## Surface energy and work function of films with (0001) faces

The table lists 19 films with (0001) faces with their surface energy and work function. All values were calculated with r2SCAN in VASP.

| crystal | crystal structure | film | surface energy (J/m²) | work function (eV) |
|---|---|---|---|---|
| Mg2PtSn(0001) | P6_3/mmc | 16.9 Å | 0.9 | 2.6 |
| Mg3Sn(0001) | P6_3/mmc | 7.7 Å | 0.5 | 3.7 |
| NbMo3(0001) | R-3m | 3.7 Å | 3.0 | 3.8 |
| In(0001) | hcp | 13.2 Å | 0.4 | 3.9 |
| ThCd3(0001) | P6_3/mmc | 4.9 Å | 0.9 | 3.9 |
| MoSi2(0001) | P6_222 | 11.0 Å | 2.1 | 4.1 |
| WSn2(0001) | P6_222 | 15.0 Å | 1.0 | 4.1 |
| CrSi2(0001) | P6_222 | 12.6 Å | 2.0 | 4.2 |
| In3Ag2(0001) | P-3m1 | 11.7 Å | 0.5 | 4.3 |
| Ti3Sn(0001) | P6_3/mmc | 9.4 Å | 1.7 | 4.3 |
| Sb(0001) | R-3m | 11.0 Å | 0.2 | 4.4 |
| Ti4Al3(0001) | P6_3/m | 4.5 Å | 1.9 | 4.4 |
| Zr3C2(0001) | R-3c | 10.7 Å | 1.2 | 4.4 |
| Ga(0001) | R-3m | 12.3 Å | 0.9 | 4.6 |
| Ti3N2(0001) | R-3c | 7.2 Å | 3.1 | 4.7 |
| TiNi3(0001) | P6_3/mmc | 10.3 Å | 2.4 | 5.1 |
| ZrFe6Ge4(0001) | R-3m | 6.6 Å | 1.5 | 5.1 |
| Pd2Pt7(0001) | P-31m | 20.3 Å | 1.6 | 5.7 |
| MgCuO3(0001) | R-3 | 13.7 Å | 0.9 | 7.7 |

The surface energy does not follow the work function in any clear way here. The surface energy ranges from 0.2 J/m² for Sb(0001) to 3.1 J/m² for Ti3N2(0001).